The maximum gap near the Fermi level and distance to the site's neighbours of 7 point defects in crystals that contain silicon are shown below. They were computed with GPAW 26.7.0 at the PBE level.

```
crystal  crystal structure                      defect  max. gap near the Fermi level (eV)  mean distance to neighbours (Å)
SiO2              I4_1/amd                        5% N                               4.085                           1.8254
HfSi3O8               P2/m                     6.25% N                               1.109                           1.9842
HfSiO4               F-43m  In-doped, cell of 24 atoms                               4.215                           2.0103
Si7Ge3                Imm2   C-doped, cell of 30 atoms                               0.511                           2.0111
TiSi5C6               P3m1  In-doped, cell of 48 atoms                               1.133                           2.1717
Si2GeC               I-42d   P-doped, cell of 32 atoms                               0.302                           2.3476
SiSnC2              P6_3mc                      25% Bi                               0.271                           2.5244
```

The distance to the site's neighbours ranges from 1.8254 Å for SiO2 with 5% N to 2.5244 Å for SiSnC2 with 25% Bi. Most crystals with a larger maximum gap near the Fermi level show a smaller distance to the site's neighbours. In-doped HfSiO4 and SiO2 with 5% N are an exception. In-doped HfSiO4 has the larger maximum gap near the Fermi level (4.215 eV against 4.085 eV). Yet its distance to the site's neighbours is larger, at 2.0103 Å against 1.8254 Å. Averaged over the 3 crystals that contain carbon, the distance to the site's neighbours is 2.3479 Å. Averaged over the others, it is 1.9577 Å.